The table lists formation energy and c-axis Drude plasma energy for 6 crystals that contain arsenic. All values are calculated with PBEsol in the unnamed code.

<table>
<tr><th>crystal</th><th>structure</th><th>formation energy (eV/atom)</th><th>c-axis Drude plasma energy (eV)</th></tr>
<tr><td>TaAs2</td><td>I4/mmm</td><td>-0.3249</td><td>8.058</td></tr>
<tr><td>NiAs</td><td>NiAs type</td><td>-0.3262</td><td>6.594</td></tr>
<tr><td>TaWMoAs3</td><td>R3</td><td>-0.2673</td><td>5.453</td></tr>
<tr><td>ZrAs</td><td>NiAs type</td><td>-1.1419</td><td>4.430</td></tr>
<tr><td>SrRhAs</td><td>P6_3/mmc</td><td>-0.7923</td><td>1.910</td></tr>
<tr><td>ZrAs</td><td>R3m</td><td>-1.1866</td><td>1.534</td></tr>
</table>

Of all entries, TaWMoAs3 has the highest formation energy and ZrAs (R3m) the lowest formation energy, with -0.2673 eV/atom and -1.1866 eV/atom. On the whole, the higher the formation energy, the higher the c-axis Drude plasma energy. TaWMoAs3 and TaAs2 go against this. TaWMoAs3 has the higher formation energy (-0.2673 eV/atom against -0.3249 eV/atom) but a lower c-axis Drude plasma energy (5.453 eV against 8.058 eV).